**Computed band gaps, crystals that contain lithium**

Calculations with LDA in GPAW 26.7.0 gave the band gaps shown below for 10 crystals that contain lithium. Structures: relaxed in advance with PBE+D3(BJ), not with the method used for these values. Mean atomic mass is derived from the formula, not from the calculations.

```
crystal,band gap (eV),mean atomic mass (u)
LiPtSb3 (I4mm),0.00,113.46
LiMo3Te6 (P-3m1),0.00,106.04
LiMo3Se6 (P-3m1),0.00,76.86
LiInNCl (R3m),1.02,42.80
LiGaS2 (P-4m2),1.23,35.20
LiAlS2 (P-4m2),2.26,24.51
LiC12 (P6/mmm),0.00,11.62
LiH2N (Pccn),3.05,5.74
LiH2N (P4_2/ncm),3.31,5.74
LiH2N (I-4),3.34,5.74
```

For the 3 crystals that contain hydrogen, the mean band gap is 3.23 eV, compared with 0.64 eV for the others. Sorting by mean atomic mass shows a tendency: a higher mean atomic mass is usually paired with a smaller band gap. One exception is LiInNCl against LiC12: LiInNCl has the higher mean atomic mass (42.80 u against 11.62 u), yet its band gap is larger (1.02 eV against 0.00 eV).